Debye temperature, formation energy, elastic constant C13 and density of crystals that contain zirconium

Data: Debye temperature, formation energy, elastic constant C13 and density of 8 crystals that contain zirconium, each value calculated in SevenNet 0.13.0 with SevenNet-0.

\begin{tabular}{lrrrrr}
\hline
crystal & structure & elastic Debye temperature (K) & formation energy (eV/atom) & C13 (GPa) & density (g/cm³) \\
\hline
Zr2SeC & P6\_3/mmc & 414 & -1.21 & 95 & 6.796 \\
Zr3MoN4 & P-6m2 & 476 & -1.27 & 188 & 7.582 \\
Zr10Al3Sn3 & P-62m & 265 & -0.48 & 70 & 6.310 \\
Zr2VCN2 & P-3m1 & 427 & -1.14 & 230 & 6.616 \\
Zr4HfP3C2 & R-3m & 454 & -1.17 & 113 & 6.764 \\
Zr2HfTi3N6 & P3m1 & 576 & -1.73 & 215 & 7.498 \\
Zr3Cu4Pb2 & P-62m & 177 & -0.06 & 85 & 9.383 \\
ZrTiVN3 & I4mm & 598 & -1.42 & 136 & 6.182 \\
\hline
\end{tabular}

The Debye temperature tends to fall as the formation energy rises. An exception: Zr2VCN2, with a higher formation energy than Zr2SeC (-1.14 eV/atom against -1.21 eV/atom), has a Debye temperature of 427 K, which is higher than the 414 K of Zr2SeC. Highest value of Debye temperature: ZrTiVN3, 598 K. Lowest value: Zr3Cu4Pb2, 177 K.